Crystals that contain manganese, Young's modulus, transverse speed of sound and Poisson's ratio

Below are Young's modulus, transverse speed of sound and Poisson's ratio for 11 crystals that contain manganese. The values were computed with MACE-MPA-0, using MACE.

| crystal | Young's modulus (GPa) | transverse speed of sound (km/s) | Poisson's ratio |
|---|---|---|---|
| MnFe2Ni9 (P-3m1) | 260 | 3.436 | 0.29 |
| MnCo3 (P-6m2) | 236 | 3.193 | 0.29 |
| VMnBe (Ama2) | 200 | 3.575 | 0.32 |
| MnCo2Pb (Heusler) | 164 | 2.388 | 0.32 |
| MnCoRhGe (F-43m) | 147 | 2.408 | 0.38 |
| MnZn5O6 (Cm) | 98 | 2.615 | 0.37 |
| CaMnPBr (P4/mmm) | 74 | 2.870 | 0.24 |
| MnFeS2O8 (Amm2) | 74 | 2.941 | 0.30 |
| LuMnHg2 (P4/mmm) | 71 | 1.479 | 0.31 |
| Mg2MnS3 (I-4m2) | 42 | 2.506 | 0.37 |
| MnAgPtPb (F-43m) | 29 | 0.892 | 0.45 |

The highest transverse speed of sound belongs to VMnBe, at 3.575 km/s. The lowest belongs to MnAgPtPb, at 0.892 km/s. The table shows a tendency toward a higher Young's modulus in crystals with a higher transverse speed of sound. Compare CaMnPBr and MnCo2Pb: transverse speed of sound 2.870 km/s against 2.388 km/s, Young's modulus 74 GPa against 164 GPa. Here the higher transverse speed of sound comes with a Young's modulus that is lower.